The density, formation energy and mean nearest-neighbour distance of 9 crystals of four elements were computed at the PBEsol level with VASP. The table below collects the results. The mean atomic mass followed from the formula and was not part of the calculated results.

\begin{tabular}{lrrrrr}
\hline
crystal & structure & density (g/cm³) & formation energy (eV/atom) & mean nearest-neighbour distance (Å) & mean atomic mass (u) \\
\hline
K2ZnC2O6 & R-3m & 3.3 & -1.67 & 1.63 & 24.0 \\
Li6PClO5 & F-43m & 2.3 & -2.25 & 1.85 & 14.5 \\
HfTiGe2O8 & Pmm2 & 6.2 & -2.40 & 1.88 & 41.6 \\
Li4Ta3NbO12 & R3 & 6.8 & -2.76 & 1.94 & 42.8 \\
ZrSnPb2O6 & I4/m & 8.7 & -2.05 & 2.18 & 72.0 \\
Sr2SnPbO6 & Fm-3m & 7.0 & -1.99 & 2.22 & 59.7 \\
Al2GaInP4 & P1 & 3.5 & -0.42 & 2.38 & 45.3 \\
LiTa2AgS6 & Cmmm & 5.7 & -0.69 & 2.46 & 66.9 \\
Ge2Sn2SeS3 & Pm & 5.2 & -0.34 & 2.62 & 69.7 \\
\hline
\end{tabular}

At 2.62 Å, Ge2Sn2SeS3 showed the largest mean nearest-neighbour distance of the table. K2ZnC2O6 showed the smallest mean nearest-neighbour distance, at 1.63 Å. Crystals with a larger mean nearest-neighbour distance mostly had a higher mean atomic mass as well.

Al2GaInP4 and ZrSnPb2O6 did not follow this tendency. Al2GaInP4 had the larger mean nearest-neighbour distance of the two (2.38 Å against 2.18 Å), but its mean atomic mass of 45.3 u was lower than the 72.0 u of ZrSnPb2O6. Although Li6PClO5 and HfTiGe2O8 were nearly matched in mean nearest-neighbour distance (1.85 Å against 1.88 Å), the mean atomic mass came out at 14.5 u for Li6PClO5 and 41.6 u for HfTiGe2O8.